### Values of Young's modulus, mean nearest-neighbour distance and bulk modulus in a set of crystals of four elements

The table lists the Young's modulus, mean nearest-neighbour distance and bulk modulus of 11 crystals of four elements, calculated with MACE-MPA-0 in MACE 0.3.16. The mean atomic mass is not a calculated result but follows from the chemical formula.

```
crystal       structure  Young's modulus (GPa)  mean atomic mass (u)  mean nearest-neighbour distance (Å)  bulk modulus (GPa)
Ti2SnPbO6         Fm-3m                  223.4                 51.76                                 2.14                 183
Cd3Ni2Ag2Sn3         Pm                   54.8                102.65                                 2.71                  65
MgZnNiAu         P4/mmm                   88.8                 86.34                                 2.65                  87
Ti7CrCN3             C2                  233.1                 36.76                                 2.04                 162
HfSiGe2O8            Pm                  323.3                 39.99                                 1.88                 217
Li8Cd4Pd3Sn       Pm-3m                   36.3                 58.95                                 2.73                  43
NaCrWS4            P2/m                   54.8                 55.30                                 2.47                  45
TiNi5Si2B          Amm2                  162.8                 45.37                                 2.22                 187
Al2GaBiO6            R3                  205.2                 42.87                                 1.96                 162
K2TaRuO6          Fm-3m                  218.9                 45.62                                 2.15                 166
VCr2WN4            P3m1                  307.9                 49.35                                 2.06                 270
```

- The bulk modulus is highest for VCr2WN4, at 270 GPa, and lowest for Li8Cd4Pd3Sn, at 43 GPa.
- Crystals with a higher Young's modulus tend to have a higher bulk modulus as well.
- Ti7CrCN3 runs against this trend: its Young's modulus is higher than that of TiNi5Si2B (233.1 GPa against 162.8 GPa), yet its bulk modulus is lower (162 GPa against 187 GPa).
- Averaged over the 3 crystals that contain tin, the bulk modulus is 97 GPa, against 162 GPa for the rest.